Table of calculated densities of states near the Fermi level: crystals that contain nitrogen

This memo collects calculated densities of states near the Fermi level for 19 crystals that contain nitrogen. The calculations were run with LDA in GPAW 26.7.0. The crystal structures had been relaxed with rev-vdW-DF2 before these calculations were run. The mean atomic mass is taken from the formula of each crystal and was not calculated.

| crystal | DOS within 0.2 eV of the Fermi level (states/eV per atom) | mean atomic mass (u) |
|---|---|---|
| ScBN2 (Cmm2) | 0.241 | 21 |
| AlBAsN (P3m1) | 0.131 | 32 |
| SnPbNF (Pmm2) | 0.212 | 90 |
| Ga2B2PN3 (Pmm2) | 0.207 | 29 |
| Al2InBN4 (P3m1) | 0.145 | 29 |
| InBPN (P3m1) | 0.358 | 43 |
| BSbN2 (P-6m2) | 0.480 | 40 |
| BSbN2 (Cmm2) | 0.374 | 40 |
| Al2In2AsN3 (P3m1) | 0.100 | 50 |
| BSbN2 (Pmma) | 0.459 | 40 |
| B2SbN (C2/m) | 0.103 | 39 |
| Ga2In2SbN3 (P3m1) | 0.167 | 67 |
| B2SbN (P-3m1) | 0.296 | 39 |
| CrCuIN (R3m) | 0.573 | 64 |
| AlBPN (P3m1) | 0.202 | 21 |
| ZnSiN2 (P-6m2) | 0.392 | 30 |
| ScBN2 (P-6m2) | 0.369 | 21 |
| NiBN2 (P-6m2) | 0.432 | 24 |
| NiBPN (P-6m2) | 0.525 | 29 |

In this table, the density of states near the Fermi level and the mean atomic mass show no clear relation to each other. Not all of these crystals are known to be makeable. Some exist only on paper, and calculations of this kind do not settle the question.